Each row of the table below is one of 9 crystals that contain silicon. The columns give the minimum optical phonon frequency, volume per atom, density and maximum zone-centre phonon frequency without LO shift, which we calculated with revPBE in GPAW 26.7.0.

| crystal | structure | min. optical phonon at Γ (cm⁻¹) | volume per atom (Å³) | density (g/cm³) | max. phonon at Γ, no LO shift (cm⁻¹) |
|---|---|---|---|---|---|
| TaNiSi | half-Heusler | 227.58 | 15.383 | 9.63 | 294.3 |
| Hf2ZnSi | P4/mmm | 80.12 | 18.233 | 10.26 | 262.8 |
| Si7Sn | P-43m | 99.99 | 22.452 | 2.92 | 467.5 |
| CoSi2 | fluorite | 320.37 | 13.082 | 4.87 | 327.9 |
| NbNiSi | half-Heusler | 248.33 | 15.365 | 6.47 | 291.8 |
| TiNiSi | half-Heusler | 290.15 | 14.679 | 5.08 | 324.9 |
| BaSi2 | CdI2 type | 130.31 | 26.315 | 4.07 | 378.4 |
| RuSi2 | fluorite | 242.48 | 15.492 | 5.62 | 244.0 |
| SiGe | wurtzite | 72.60 | 22.421 | 3.73 | 395.2 |

When we sorted the crystals by minimum optical phonon frequency, the volume per atom mostly went the other way: where the minimum optical phonon frequency was higher, the volume per atom was usually smaller. The trend breaks for BaSi2 and Hf2ZnSi. Although the minimum optical phonon frequency of BaSi2 is higher (130.31 cm⁻¹, compared with 80.12 cm⁻¹ for Hf2ZnSi), the volume per atom of BaSi2 is larger (26.315 Å³, compared with 18.233 Å³). Looking down the minimum optical phonon frequency column, we found the largest value for CoSi2 (320.37 cm⁻¹) and the smallest for SiGe (72.60 cm⁻¹). Among the crystals, 3 contain nickel. Their mean minimum optical phonon frequency was 255.35 cm⁻¹, while the others had a mean minimum optical phonon frequency of 157.65 cm⁻¹. revPBE usually gives volumes slightly larger than measured ones, so the densities came out slightly too low.